**Computed formation energy, bulk modulus and Poisson's ratio for crystals with the rock-salt structure**

For 12 crystals with the rock-salt structure, I ran PET-MAD-S 1.6 calculations in UPET 0.3.1 and collected the formation energy, bulk modulus and Poisson's ratio in the table below.

```
crystal	formation energy (eV/atom)	bulk modulus (GPa)	Poisson's ratio
NaF	-2.9697	53.51	0.2371
LuN	-2.1427	166.50	0.1512
TiN	-1.9928	252.29	0.2474
NaBr	-1.9050	22.42	0.2471
LaAs	-1.8310	61.31	0.2063
LaBi	-1.2859	39.87	0.2571
TiP	-1.2236	125.80	0.2514
TiAs	-0.9853	110.47	0.2324
SnSe	-0.4193	50.43	0.2803
CdTe	-0.4186	50.14	0.2778
SnAs	-0.0375	68.81	0.2767
InN	0.0353	187.44	0.2623
```

There is a tendency for the Poisson's ratio to be higher where the formation energy is higher. The trend breaks for TiAs and TiN. Although TiAs has the higher formation energy of the two (-0.9853 eV/atom and -1.9928 eV/atom), its Poisson's ratio is lower, at 0.2324 against 0.2474.